The following table gives calculated Young's modulus and elastic constant C11 for 12 crystals of three elements. The calculations used MACE-MPA-0 as implemented in MACE 0.3.16.

```
crystal            Young's modulus (GPa)  C11 (GPa)
TiVC (P4/nmm)                      350.8      438.9
Ti7TaC4 (R3m)                      158.2      267.9
NiPdSi4 (P4/mmm)                    63.6      175.4
YCuO2 (R-3m)                       102.1      172.4
V3Zn8Pd (P4/mmm)                   145.4      163.3
ReWS6 (P4/m)                        66.7      152.5
ZrCu2Hg (Heusler)                  128.0      150.6
NbBS4 (I4_1/amd)                    92.8      133.9
GdAg3Si2 (P6/mmm)                   83.1      117.7
Mg2AuAs (Heusler)                   26.0       84.0
GaIn4Sb5 (R3m)                      47.8       71.9
GeSn3Pb4 (P-43m)                    22.1       37.0
```

Of all entries, the highest Young's modulus belongs to TiVC (350.8 GPa) and the lowest Young's modulus to GeSn3Pb4 (22.1 GPa). Where the Young's modulus is higher, the elastic constant C11 is usually higher too. ZrCu2Hg has a higher Young's modulus than NiPdSi4 (128.0 GPa against 63.6 GPa), yet its elastic constant C11 is lower, at 150.6 GPa against 175.4 GPa.